The defect formation energy, outward shift of the neighbours and maximum shift of a host atom of 7 indium vacancies are given in the table below. None of these values is measured: each was calculated with PET-OMat-S+D3(BJ) in UPET 0.3.1.

```
crystal      crystal structure                                      defect  defect formation energy (eV)  mean outward shift of neighbours (Å)  max. shift of a host atom (Å)
Al2In3SbAs4                R3m  In vacancy (site 2 of 3), cell of 29 atoms                          2.37                                -0.421                          0.460
InSe                     P-6m2  In vacancy (site 2 of 2), cell of 31 atoms                          1.27                                -0.770                          1.359
AlGa2InAs4                 R3m                In vacancy, cell of 31 atoms                          2.52                                -0.427                          0.471
GaInSe2                    R3m                In vacancy, cell of 27 atoms                          2.82                                -0.049                          0.757
AlIn4As5                   R3m  In vacancy (site 1 of 4), cell of 29 atoms                          3.06                                -0.375                          0.508
InSb               zinc blende                In vacancy, cell of 31 atoms                          1.90                                -0.518                          0.518
AlGa2InO6                   R3                In vacancy, cell of 39 atoms                          7.95                                 0.084                          0.347
```

The In vacancy in AlGa2InO6 comes out with the highest defect formation energy in the table, 7.95 eV, whilst the In vacancy in InSe has the lowest defect formation energy, 1.27 eV. There is a general tendency for the outward shift of the neighbours to be larger where the defect formation energy is higher.

One exception concerns the In vacancy in AlGa2InAs4 and the In vacancy in Al2In3SbAs4. The defect formation energy is higher for the In vacancy in AlGa2InAs4 (2.52 eV) than for the In vacancy in Al2In3SbAs4 (2.37 eV), while the outward shift of the neighbours of the In vacancy in AlGa2InAs4, at -0.427 Å, is smaller than that of the In vacancy in Al2In3SbAs4, at -0.421 Å. For the 3 crystals that contain gallium, the average defect formation energy comes to 4.43 eV, against 2.15 eV for the remaining crystals. All defects considered here are neutral, and the energies refer to exchanging atoms with the pure elements.